Unnamed-code calculations with r2SCAN gave the minimum direct gap, lattice parameter b and lattice parameter a of the 6 crystals of space group I2_12_12_1 that contain sulfur in the table. Such calculations cannot tell whether all of these crystals can be prepared. Some of them are known only on paper.

| crystal | minimum direct gap (eV) | b (Å) | a (Å) |
|---|---|---|---|
| LiGaSeS | 3.149 | 5.7870 | 5.657 |
| LiInSeS | 2.404 | 5.9071 | 5.784 |
| AlAgSeS | 2.167 | 5.9588 | 5.763 |
| AlCuSeS | 1.820 | 5.4451 | 5.434 |
| AlAuSeS | 1.598 | 5.8595 | 5.584 |
| Zn2HgS3 | 1.102 | 6.6214 | 3.932 |

Sorting by minimum direct gap roughly sorts by lattice parameter a as well, with larger lattice parameters a mostly among crystals of larger minimum direct gap. The tendency fails for LiGaSeS compared with LiInSeS. Its minimum direct gap is larger (3.149 eV against 2.404 eV), but its lattice parameter a is smaller (5.657 Å against 5.784 Å). No crystal in the table exceeds LiGaSeS in minimum direct gap (3.149 eV), and none falls below Zn2HgS3 (1.102 eV). Moving down the group, as in AlCuSeS 1.820 eV, AlAgSeS 2.167 eV, AlAuSeS 1.598 eV, the minimum direct gap does not follow a single direction.